For 18 elemental crystals, we calculated the Young's modulus, density and longitudinal speed of sound with LDA, using VASP 6.6.1, and the results are collected in the table below.

```
crystal	Young's modulus (GPa)	density (g/cm³)	longitudinal speed of sound (km/s)
C (diamond)	1167.46	3.60	18.137
Ir (fcc)	616.04	22.84	5.676
Fe (hcp)	526.96	9.69	8.069
Mn (fcc)	385.08	9.04	7.646
Co (hcp)	340.55	9.79	6.771
Mo (bcc)	334.70	10.54	6.604
Cu (fcc)	170.07	9.63	5.289
Si (diamond)	154.90	2.35	8.742
Si (I4/mmm)	116.42	2.23	8.163
Ge (Pm-3m)	74.66	6.43	4.340
Sc (fcc)	71.98	3.34	5.362
V (bcc)	71.68	6.71	6.016
Se (P3_221)	62.66	5.70	3.575
Se (P3_121)	62.06	5.69	3.568
Al (hcp)	61.01	2.80	6.273
Pb (hcp)	38.55	11.80	2.465
Pb (fcc)	37.19	11.78	2.458
S (P3_221)	28.80	2.51	3.876
```

There is a broad tendency for the Young's modulus to be higher in crystals whose longitudinal speed of sound is higher. An exception is Si (I4/mmm): its longitudinal speed of sound is higher than that of Ir (8.163 km/s against 5.676 km/s), yet its Young's modulus is lower (116.42 GPa against 616.04 GPa). The same kind of exception also appears for Al and Ge, where the higher longitudinal speed of sound belongs to Al (6.273 km/s against 4.340 km/s) and yet the Young's modulus of Al is lower, at 61.01 GPa compared with 74.66 GPa for Ge.